## Calculated density of states near the Fermi level and net spin moment per atom for crystals that contain cobalt

Below, the table shows the density of states near the Fermi level and net spin moment per atom of 9 crystals that contain cobalt, as we calculate them with vdW-DF-cx in VASP. The crystal structures come from an earlier relaxation with PBE. The formula of each crystal fixes its mean atomic mass, so this column is not a result of the calculations.

```
crystal               DOS within 0.2 eV of the Fermi level (states/eV per atom)  mean atomic mass (u)  net moment per atom (μB)
FeCoB2 (Pmc2_1)                                                           0.584                 34.10                       0.3
FeCoC2 (Pmc2_1)                                                           0.581                 34.70                       0.7
Al2FeCo (Pmc2_1)                                                          0.876                 42.19                       0.6
Al2CoCu (P4/mmm)                                                          0.433                 44.11                       0.1
Fe7CoN2 (P4/mmm)                                                          1.121                 47.79                       1.9
Ba2CoMoO6 (Fm-3m)                                                         0.466                 52.55                       0.3
Fe5Co2Ni2Pd (P4/mmm)                                                      1.182                 62.09                       1.9
Ga2FeCo (Pmc2_1)                                                          0.855                 63.56                       0.7
Fe2CoPd (P4/mmm)                                                          0.762                 69.26                       1.9
```

The density of states near the Fermi level ranges from 0.433 states/eV per atom for Al2CoCu up to 1.182 states/eV per atom for Fe5Co2Ni2Pd. Crystals with a larger net spin moment per atom tend to have a higher density of states near the Fermi level as well. Fe2CoPd does not follow this trend. Its net spin moment per atom is larger than that of Al2FeCo (1.9 μB against 0.6 μB), but its density of states near the Fermi level is lower (0.762 states/eV per atom against 0.876 states/eV per atom).